A table of crystals that contain barium with their band gap and volume per atom

For this exercise, the band gap and volume per atom of 19 crystals that contain barium were calculated with PBEsol, using Quantum ESPRESSO, and collected in the table below.

```
crystal        structure  band gap (eV)  volume per atom (Å³)
BaLa2HfO6         P2_1/c            3.7                  16.2
BaCaZrHfO6          Pmmm            3.4                  14.0
Ba2TaBiO6          Fm-3m            2.6                  15.7
Ba3ZrTi2O9          P4mm            1.8                  13.3
BaSrTi2O6         P4/mmm            1.8                  12.2
BaPb3Te4           Pm-3m            0.9                  35.7
BaLiP              P-62m            0.7                  24.9
BaCa2As2          Cmc2_1            0.6                  30.1
BaZn2P2            P-3m1            0.5                  21.3
BaSrAl8             Cmmm            0.0                  22.3
Ba2CuI2Cl4        I4/mmm            0.0                  32.7
Ba2Pd5Pt5           Cmmm            0.0                  18.7
BaHf3O6              R32            0.0                  13.3
BaNaNbBiO6         F-43m            0.0                  14.6
BaPt2        cubic Laves            0.0                  20.6
BaSrPb2S6          I-42m            0.0                  27.8
Ba3Sr3Zn2N6          P-6            0.0                  20.1
Ba2FePbO6          Fm-3m            0.0                  13.7
BaTiSe3             P4mm            0.0                  24.9
```

Knowing the band gap of a crystal in this set did not tell us much about its volume per atom. In this set, the volume per atom ranged from 12.2 Å³ for BaSrTi2O6 to 35.7 Å³ for BaPb3Te4. Averaged over the 8 crystals that contain oxygen, the volume per atom was 14.1 Å³. The remaining crystals averaged 25.4 Å³. Calculations of this kind did not show whether all of these crystals can be made, and some of them exist only on paper.